Computed values of basal-plane product of resistivity and mean free path, density of states near the Fermi level and density for crystals that contain tellurium

The following values of basal-plane product of resistivity and mean free path, density of states near the Fermi level and density were computed for 8 crystals that contain tellurium. All calculations were performed with PBEsol in VASP.

\begin{tabular}{lrrr}
\hline
crystal & basal-plane product of resistivity and mean free path (×10⁻¹⁶ Ω m²) & DOS within 0.2 eV of the Fermi level (states/eV per atom) & density (g/cm³) \\
\hline
AsTe2 (CdI2 type) & 7.7 & 0.62 & 6.8 \\
IrTe2 (CdI2 type) & 10.8 & 0.57 & 10.4 \\
PtTe (NiAs type) & 10.6 & 0.55 & 12.5 \\
NiTe2 (CdI2 type) & 12.6 & 0.53 & 8.0 \\
GaAgTe2 (R-3m) & 10.8 & 0.52 & 7.5 \\
Sc2AsTe (R-3m) & 14.0 & 0.45 & 5.5 \\
ZrTe (NiAs type) & 35.8 & 0.37 & 7.8 \\
GaTlTe2 (R-3m) & 23.5 & 0.35 & 7.8 \\
\hline
\end{tabular}

On the whole, a higher density of states near the Fermi level is accompanied by a smaller basal-plane product of resistivity and mean free path, though some exceptions occur. Exceptions do occur. For IrTe2, a density of states near the Fermi level of 0.57 states/eV per atom is found together with a basal-plane product of resistivity and mean free path of 10.8 ×10⁻¹⁶ Ω m², and for PtTe, a density of states near the Fermi level of 0.55 states/eV per atom together with a basal-plane product of resistivity and mean free path of 10.6 ×10⁻¹⁶ Ω m². Thus IrTe2 has the higher density of states near the Fermi level, but its basal-plane product of resistivity and mean free path is larger. At one end of the range lies ZrTe, whose basal-plane product of resistivity and mean free path of 35.8 ×10⁻¹⁶ Ω m² is the largest in the table. At the other end lies AsTe2, with 7.7 ×10⁻¹⁶ Ω m².